I used VASP with PBEsol to calculate the volume per atom and density of states near the Fermi level of 11 crystals of space group Fd-3m, and the table lists the results.

| crystal | volume per atom (Å³) | DOS within 0.2 eV of the Fermi level (states/eV per atom) |
|---|---|---|
| ZnCd | 18.18 | 0.36 |
| CdAg | 18.22 | 0.25 |
| InAg | 20.32 | 0.39 |
| MgAl | 19.05 | 0.42 |
| AlAu | 16.80 | 0.53 |
| AlIn | 21.57 | 0.48 |
| NaTl | 26.15 | 0.34 |
| FeRu | 12.13 | 1.25 |
| Nb | 18.22 | 0.99 |
| MgCd | 20.82 | 0.37 |
| ZnAu | 15.65 | 0.25 |

A similar volume per atom need not mean a similar density of states near the Fermi level. ZnCd and Nb have volumes per atom of 18.18 Å³ and 18.22 Å³, but densities of states near the Fermi level of 0.36 states/eV per atom and 0.99 states/eV per atom. The density of states near the Fermi level does not follow the volume per atom in any evident way here.